Computed density of states near the Fermi level and defect formation energy of point defects in crystals that contain silicon

Scope: 8 point defects in crystals that contain silicon. Quantities: density of states near the Fermi level and defect formation energy. All were calculated with PBE in Quantum ESPRESSO 7.5.

| crystal | crystal structure | defect | DOS within 0.4 eV of the Fermi level (states/eV per atom) | defect formation energy (eV) |
|---|---|---|---|---|
| ZrTiSi2 | Pmn2_1 | Zr vacancy, cell of 31 atoms | 0.472 | 3.86 |
| PtIrSi2 | P2_1/m | Si-on-Ir antisite, cell of 32 atoms | 0.188 | 3.01 |
| Mo3Si | Pm-3n | Mo-on-Si antisite, cell of 32 atoms | 0.594 | 2.78 |
| W2MoSi6 | Fmmm | Si vacancy (next to 1 Mo, 5 Si and 4 W), cell of 26 atoms | 0.353 | 2.69 |
| WSiGe | I4mm | Ge vacancy, −1% biaxial strain in the (001) plane, cell of 26 atoms | 0.339 | 1.56 |
| PdRuSi4 | R-3m | H interstitial, cell of 25 atoms | 0.288 | 0.23 |
| SrAl2Si2 | P-3m1 | N interstitial, cell of 46 atoms | 0.181 | −0.08 |
| Si2GeC | R3m | C-on-Ge antisite, +0.5% biaxial strain in the (0001) plane, cell of 28 atoms | 0.171 | −0.84 |

- The Zr vacancy in ZrTiSi2 has the highest defect formation energy in the table, at 3.86 eV. The C-on-Ge antisite in Si2GeC has the lowest, at −0.84 eV.
- Crystals with a higher defect formation energy mostly have a higher density of states near the Fermi level as well.
- The trend fails for the Si-on-Ir antisite in PtIrSi2 and the Si vacancy in W2MoSi6. Of the two, the Si-on-Ir antisite in PtIrSi2 has the higher defect formation energy, at 3.01 eV against 2.69 eV. Yet its density of states near the Fermi level of 0.188 states/eV per atom is lower than the 0.353 states/eV per atom of the Si vacancy in W2MoSi6.

Each defect is neutral. Its energy counts atoms as exchanged with the pure elements.